## Table of band gap, maximum zone-centre phonon frequency without LO shift, mean nearest-neighbour distance and minimum optical phonon frequency for crystals of space group P-4m2

The table lists the band gap, maximum zone-centre phonon frequency without LO shift, mean nearest-neighbour distance and minimum optical phonon frequency of 8 crystals of space group P-4m2, as calculated with PBE in VASP.

| crystal | band gap (eV) | max. phonon at Γ, no LO shift (cm⁻¹) | mean nearest-neighbour distance (Å) | min. optical phonon at Γ (cm⁻¹) |
|---|---|---|---|---|
| AgInTe2 | 0.000 | 163 | 2.8168 | 33 |
| In4Sb3As | 0.000 | 184 | 2.8109 | 38 |
| Ge2SnPb | 0.000 | 199 | 2.7261 | 35 |
| ZnSnAs2 | 0.000 | 222 | 2.5345 | 58 |
| InAlSb2 | 0.264 | 299 | 2.7514 | 51 |
| GaIn3P4 | 0.567 | 332 | 2.5155 | 60 |
| LaNbO4 | 1.376 | 610 | 2.1594 | -234 |
| SiSnC2 | 1.137 | 690 | 1.9959 | 231 |

The maximum zone-centre phonon frequency without LO shift mostly increases along with the band gap. An exception is LaNbO4: its band gap is larger than that of SiSnC2 (1.376 eV against 1.137 eV), yet its maximum zone-centre phonon frequency without LO shift is lower (610 cm⁻¹ against 690 cm⁻¹).

The phonon frequencies are tabulated with imaginary values written as negative numbers. If such a value appears, the structure cannot be regarded as stable in this form.